Using PBEsol in SIESTA 5.4.2, we obtain the maximum atomic spin moment and maximum gap near the Fermi level of 6 titanium-doped crystals. The table below lists the results.

```
crystal     crystal structure                             defect  max. spin moment of an atom (μB)  max. gap near the Fermi level (eV)
CaWO4                  I4_1/a         Ti-doped, cell of 24 atoms                             0.468                               3.238
ZnS                    P6_3mc         Ti-doped, cell of 36 atoms                             1.613                               2.026
AlInS3                    R3c         Ti-doped, cell of 30 atoms                             0.727                               1.111
BiSb3Te6                    –  Ti-doped, sheet, cell of 20 atoms                             0.754                               0.618
NbSe2Br2                    –  Ti-doped, sheet, cell of 30 atoms                             0.468                               0.500
AlGaIn2Sb4              P-4m2         Ti-doped, cell of 32 atoms                             0.974                               0.241
```

We find no clear connection between the maximum atomic spin moment and the maximum gap near the Fermi level of these crystals.